This table holds 9 crystals that contain mercury. Its columns give the effective hole mass, density and minimum direct gap. All values came from PBE calculations in GPAW 26.7.0.

<table>
<tr><th>crystal</th><th>hole mass (mₑ)</th><th>density (g/cm³)</th><th>minimum direct gap (eV)</th></tr>
<tr><td>Be2CdHgTe4 (P3m1)</td><td>0.2</td><td>6.00</td><td>0.81</td></tr>
<tr><td>KScHg2F8 (Cm)</td><td>3.1</td><td>4.01</td><td>2.62</td></tr>
<tr><td>HgPbTe2 (P3m1)</td><td>0.5</td><td>6.52</td><td>0.49</td></tr>
<tr><td>Zn2Cd3HgS6 (P3m1)</td><td>0.4</td><td>4.94</td><td>0.76</td></tr>
<tr><td>Mg3HgSe2S2 (P3m1)</td><td>0.4</td><td>3.97</td><td>1.24</td></tr>
<tr><td>Zn5HgS6 (P3m1)</td><td>0.5</td><td>4.70</td><td>0.91</td></tr>
<tr><td>CuAuHgI4 (P222)</td><td>0.4</td><td>6.12</td><td>0.47</td></tr>
<tr><td>Zn6Hg2SeS7 (P3m1)</td><td>0.5</td><td>5.15</td><td>0.79</td></tr>
<tr><td>LiCuHgI4 (P222)</td><td>0.8</td><td>5.00</td><td>0.76</td></tr>
</table>

Of all the crystals, KScHg2F8 reached the largest minimum direct gap: 2.62 eV. CuAuHgI4 had the smallest minimum direct gap: 0.47 eV. We saw a tendency in the table. Where the density was higher, the minimum direct gap was mostly smaller. The tendency failed for Be2CdHgTe4 and Zn2Cd3HgS6. Be2CdHgTe4 had a higher density (6.00 g/cm³ against 4.94 g/cm³). But its minimum direct gap of 0.81 eV was larger than the 0.76 eV of Zn2Cd3HgS6.